What follows is a table of 12 films with (100) faces that contain oxygen, each given with its density of states near the Fermi level, band gap and mean nearest-neighbour distance. None of these figures was measured: they come from calculations with r2SCAN, carried out in the unnamed plane-wave code.

| crystal | crystal structure | film | DOS within 0.2 eV of the Fermi level (states/eV per atom) | band gap (eV) | mean nearest-neighbour distance (Å) |
|---|---|---|---|---|---|
| WSiO4(100) | Cmmm | 9.5 Å | 0.07 | 0.0 | 1.817 |
| Sr2CoCu2S2O2(100) | I4/mmm | 7.6 Å | 0.14 | 0.0 | 2.207 |
| Sr2Fe2Se2OF2(100) | I4/mmm | 8.0 Å | 0.14 | 0.0 | 2.299 |
| LaInO(100) | P4/nmm | 10.1 Å | 0.21 | 0.0 | 2.517 |
| Co3Pd2PtSeO5(100) | – | 13 Å, Se at the surface | 0.22 | 0.0 | 1.938 |
| Ba2CuO3(100) | Immm | 9.4 Å | 0.24 | 0.0 | 2.138 |
| LiTiO2(100) | I4_1/amd | 8.1 Å | 0.25 | 0.0 | 1.977 |
| WO2(100) | rutile | 12.5 Å | 0.25 | 0.0 | 1.928 |
| TiWO4(100) | I-4m2 | 3.9 Å | 0.36 | 0.0 | 1.843 |
| TiNbO4(100) | Cmmm | 16.6 Å | 0.47 | 0.0 | 1.934 |
| NbWO4(100) | Cmmm | 14.0 Å | 0.50 | 0.0 | 1.964 |
| ZrTi2O(100) | Cmmm | 9.3 Å | 0.81 | 0.0 | 2.133 |

Among these crystals, LaInO(100) has the largest mean nearest-neighbour distance, at 2.517 Å, and WSiO4(100) the smallest, at 1.817 Å. Knowing the density of states near the Fermi level of one of these crystals says little about its mean nearest-neighbour distance.